Calculated band gaps of crystals of space group R-3

The band gaps of 16 crystals of space group R-3 were calculated with MS2 in GPAW and are listed below. All structures were first relaxed with PBEsol. No calculation is needed for the mean atomic mass, which follows from the formula.

<table>
<tr><th>crystal</th><th>mean atomic mass (u)</th><th>band gap (eV)</th></tr>
<tr><td>AlGaB2O6</td><td>21.43</td><td>5.35</td></tr>
<tr><td>LiVF3</td><td>22.98</td><td>2.94</td></tr>
<tr><td>Al6TeO12</td><td>25.34</td><td>3.89</td></tr>
<tr><td>CaSnB2O6</td><td>27.64</td><td>4.41</td></tr>
<tr><td>Al6WO12</td><td>28.30</td><td>3.31</td></tr>
<tr><td>AlGaO3</td><td>28.94</td><td>4.38</td></tr>
<tr><td>MgGeO3</td><td>28.99</td><td>4.30</td></tr>
<tr><td>LiSbF6</td><td>30.34</td><td>5.59</td></tr>
<tr><td>CaAl2SnO6</td><td>30.87</td><td>4.46</td></tr>
<tr><td>Ga2O3</td><td>37.49</td><td>2.91</td></tr>
<tr><td>MgSnO3</td><td>38.20</td><td>3.10</td></tr>
<tr><td>RbSbF6</td><td>40.15</td><td>5.73</td></tr>
<tr><td>CsSbF6</td><td>46.08</td><td>5.89</td></tr>
<tr><td>LiTaF3</td><td>48.98</td><td>0.39</td></tr>
<tr><td>SrSnO3</td><td>50.87</td><td>3.22</td></tr>
<tr><td>NbGa10Mo</td><td>73.84</td><td>0.00</td></tr>
</table>

No clear link between mean atomic mass and band gap is visible here. Range of the band gap: from 0.00 eV for NbGa10Mo to 5.89 eV for CsSbF6. Of the crystals, 3 contain antimony. Their mean band gap is 5.74 eV, against 3.28 eV for the others.